For 9 sheets that contain selenium, the layer spacing and maximum atomic spin moment were calculated with rev-vdW-DF2 in VASP. The values are given below.

| crystal | form | layer spacing (Å) | max. spin moment of an atom (μB) |
|---|---|---|---|
| MnBi2Te2Se2 | 2 layers | 13.3026 | 4.20 |
| Cr2TeSe2 | parallel, Te over a deeper Se | 9.1903 | 3.01 |
| CrAgP2Se6 | 2 layers | 6.6878 | 2.85 |
| NiSnP2Se6 | 2 layers | 6.6199 | 1.01 |
| CrPSe4 | 2 layers | 6.3384 | 2.80 |
| VTeSe | 2 layers | 6.3033 | 0.85 |
| NbCrSe4 | 2 layers | 6.1427 | 2.48 |
| Fe2TeSe | 4 layers | 6.1265 | 1.78 |
| NbCrSe2S2 | 2 layers | 5.9811 | 2.40 |

Maximum atomic spin moment: maximum for MnBi2Te2Se2 (4.20 μB), minimum for VTeSe (0.85 μB). A tendency is seen for the layer spacing to be larger in crystals whose maximum atomic spin moment is larger. An exception is NbCrSe4: its maximum atomic spin moment is larger than that of NiSnP2Se6 (2.48 μB against 1.01 μB), yet its layer spacing is smaller (6.1427 Å against 6.6199 Å). An exception is also observed between NbCrSe2S2 and VTeSe. With maximum atomic spin moment values of 2.40 μB and 0.85 μB, the larger maximum atomic spin moment belongs to NbCrSe2S2. However, the layer spacing of NbCrSe2S2 (5.9811 Å) is smaller than that of VTeSe (6.3033 Å).